The table lists electron affinity and minimum direct gap for 6 films with (100) faces. All values were calculated with BLYP in SIESTA. Before these calculations, all structures had been relaxed with PBE.

```
crystal          crystal structure             film  electron affinity (eV)  minimum direct gap (eV)
Ga3SbAs2(100)                I-4m2            6.3 Å                    4.11                    0.475
Ga5Sb2As2P(100)               Imm2            6.3 Å                    4.08                    0.657
As2Te3(100)                   C2/m           20.9 Å                    3.85                    0.711
Ga2InAsP2(100)                Imm2            8.1 Å                    3.40                    1.423
Si5Ge(100)                   I-4m2  3.9 Å, H-capped                    2.59                    2.257
Al2O3(100)                    C2/m            5.8 Å                    2.46                    4.392
```

Al2O3(100) and Ga3SbAs2(100) mark the two ends of the minimum direct gap range. The value is 4.392 eV for Al2O3(100) and 0.475 eV for Ga3SbAs2(100). There is no exception here. The minimum direct gap falls strictly as the electron affinity rises.